## Tabulated densities of states near the Fermi level of crystals of space group P3m1

Listed below are 9 crystals of space group P3m1 together with their densities of states near the Fermi level. These values were obtained from PBEsol calculations in Quantum ESPRESSO. The calculations were performed on structures that had been relaxed beforehand with PBE. The mean atomic mass is included for reference. It is determined by the formula, not by the calculations.

| crystal | mean atomic mass (u) | DOS within 0.2 eV of the Fermi level (states/eV per atom) |
|---|---|---|
| TaWN2 | 98.2 | 0.62 |
| Ta2W3CN4 | 98.1 | 0.41 |
| TaWC2 | 97.2 | 0.59 |
| ZrW3N4 | 87.3 | 0.60 |
| HfNbWC3 | 81.9 | 0.36 |
| HfTi2CN2 | 52.4 | 0.36 |
| TaCr4CN4 | 45.7 | 0.58 |
| SiGe4C3 | 44.3 | 0.17 |
| NbSiC2 | 36.3 | 0.25 |

As a rule, though not without exceptions, the crystals with the higher mean atomic mass are also those with the higher density of states near the Fermi level. This does not hold for Ta2W3CN4 and ZrW3N4. The mean atomic mass is 98.1 u for Ta2W3CN4 and 87.3 u for ZrW3N4, whereas the density of states near the Fermi level is 0.41 states/eV per atom for Ta2W3CN4 and 0.60 states/eV per atom for ZrW3N4, so that the density of states near the Fermi level of Ta2W3CN4 is lower. For TaWN2 and Ta2W3CN4, the mean atomic mass differs only slightly (98.2 u against 98.1 u), whereas the density of states near the Fermi level differs markedly (0.62 states/eV per atom against 0.41 states/eV per atom). Not every crystal considered here is necessarily one that can be made. Calculations of this kind do not decide that, and some of the crystals exist only on paper.